Crystals that contain barium: density and mean nearest-neighbour distance

This table covers 7 crystals that contain barium. It gives their density and mean nearest-neighbour distance, calculated with PET-OMat-S. The program was UPET. The mean atomic mass is not a calculated result. It follows from the formula.

| crystal | density (g/cm³) | mean atomic mass (u) | mean nearest-neighbour distance (Å) |
|---|---|---|---|
| BaTiO3 (R3m) | 5.71 | 46.64 | 2.059 |
| BaZrFe4P4 (C2/m) | 6.31 | 57.58 | 2.341 |
| BaFe2P2 (I4/mmm) | 5.71 | 62.19 | 2.432 |
| BaLi2SnSe4 (P-42_1m) | 3.96 | 73.23 | 2.662 |
| BaTi2Sb2S (P4/mmm) | 5.68 | 84.77 | 2.710 |
| BaSrBi (Imm2) | 5.51 | 144.64 | 3.543 |
| Ba4BiSb (I4mm) | 5.36 | 146.68 | 3.604 |

In most cases a higher density goes with a smaller mean nearest-neighbour distance. This is a tendency, not a law. An exception: BaSrBi has a higher density than BaLi2SnSe4 (5.51 g/cm³ against 3.96 g/cm³). Its mean nearest-neighbour distance is larger all the same (3.543 Å against 2.662 Å). BaTiO3 and BaTi2Sb2S have nearly the same density: 5.71 g/cm³ and 5.68 g/cm³. Their mean nearest-neighbour distance differs clearly: 2.059 Å and 2.710 Å.

Some of these crystals exist only as calculations. Whether all of them can be made is not shown here.